Table of mean nearest-neighbour distance, transverse speed of sound and elastic constant C44 for crystals of the CsCl type

We calculated the mean nearest-neighbour distance, transverse speed of sound and elastic constant C44 of 11 crystals of the CsCl type with MACE-MPA-0, using MACE 0.3.16, and collected the results in this table.

```
crystal  mean nearest-neighbour distance (Å)  transverse speed of sound (km/s)  C44 (GPa)
AlCo                                    2.47                              4.34        139
AlRh                                    2.60                              3.61        117
TaMo                                    2.80                              2.38         49
ScCu                                    2.82                              2.85         45
FeRu                                    2.57                              3.06        173
AlIr                                    2.61                              2.87        134
NbMo                                    2.80                              2.76         38
LiPd                                    2.60                              2.11         46
ZrOs                                    2.85                              2.80         98
BeNi                                    2.27                              3.76        112
TiMo                                    2.74                              1.23          5
```

Among these, FeRu has the highest elastic constant C44 (173 GPa) and TiMo has the lowest elastic constant C44 (5 GPa). In most cases, the crystals with a higher transverse speed of sound also show a higher elastic constant C44. ScCu doesn't follow this tendency: its transverse speed of sound is higher than that of TaMo (2.85 km/s against 2.38 km/s), yet its elastic constant C44 is lower (45 GPa against 49 GPa). The mean elastic constant C44 is 31 GPa across the 3 crystals that contain molybdenum, compared with 108 GPa across the others.